For each of 17 crystals that contain aluminium, the density and mean nearest-neighbour distance were calculated using PET-OMAD-S as implemented in UPET, and the results are collected in the following table.

```
crystal       structure  density (g/cm³)  mean nearest-neighbour distance (Å)
Al2Ga3P5            R3m            3.427                                2.359
AlPt          CsCl type           12.879                                2.649
BaAl2Ga2           Cmm2            4.938                                2.791
AlInSe3             R3c            5.551                                2.564
AlGaIn2P4           R3m            4.100                                2.422
AlGa3As2P2           Cm            4.335                                2.383
Al7GaN8              Cm            3.635                                1.895
Al3AsN2            P3m1            3.698                                1.987
AlGa2InP4            Pm            3.915                                2.380
AlIn2SbP2          Imm2            4.617                                2.522
AlGaInSb3            Cm            5.207                                2.685
GaAl3N4          P6_3mc            4.011                                1.899
AlGa2InAs2P2         Pm            4.497                                2.423
TaAlOs2         Heusler           16.678                                2.670
Al2GaSb3             Cm            4.678                                2.653
AlGaIn2N4          Ama2            6.067                                1.959
Al2TeC              R3m            4.228                                2.145
```

The values of density span the interval between 3.427 g/cm³, for Al2Ga3P5, and 16.678 g/cm³, for TaAlOs2. On the whole, the mean nearest-neighbour distance tends to be larger where the density is higher. AlGaIn2N4 and AlGaIn2P4 provide a counterexample. The density of AlGaIn2N4 is higher (6.067 g/cm³ against 4.100 g/cm³), but the mean nearest-neighbour distance of AlGaIn2N4 is smaller (1.959 Å against 2.422 Å). Averaged over the 11 crystals that contain gallium, the density is 4.437 g/cm³. For the other crystals the average is 7.942 g/cm³.